### The transverse speed of sound, minimum optical phonon frequency and bulk modulus of crystals that contain tantalum

For 9 crystals that contain tantalum, the table shows the transverse speed of sound, minimum optical phonon frequency and bulk modulus. These were obtained from MACE-MPA-0 calculations in MACE.

| crystal | structure | transverse speed of sound (km/s) | min. optical phonon at Γ (cm⁻¹) | bulk modulus (GPa) |
|---|---|---|---|---|
| TaTeO | Cmmm | 1.99 | -116.5 | 119.11 |
| Ba2YTaO6 | P4/mmm | 3.23 | -232.5 | 126.56 |
| Li2TaNbO6 | Cm | 2.46 | 32.7 | 136.31 |
| Ba3LaTaAl3O12 | Amm2 | 3.51 | 73.6 | 147.14 |
| TaWSi2Ge2 | Amm2 | 3.53 | 113.3 | 190.78 |
| Zr3Ta3Al2C4 | P3m1 | 3.58 | 44.6 | 192.16 |
| Ta2NbSi4Ge2 | C2 | 3.91 | 113.7 | 220.58 |
| TaRhWMo | F-43m | 1.93 | 112.5 | 291.43 |
| TiTa5N3 | Cm | 2.79 | 98.5 | 292.76 |

At the top of the range in bulk modulus stands TiTa5N3, with 292.76 GPa. At the bottom stands TaTeO, with 119.11 GPa. Most crystals with a higher bulk modulus also have a higher minimum optical phonon frequency. The rule is not strict. The tendency fails for TiTa5N3 and TaWSi2Ge2. Of the two, TiTa5N3 has the higher bulk modulus, with 292.76 GPa against 190.78 GPa. But the minimum optical phonon frequency of TiTa5N3 is lower: 98.5 cm⁻¹ against 113.3 cm⁻¹. A negative entry in the table marks an imaginary phonon frequency. It indicates that the structure is unstable in this form.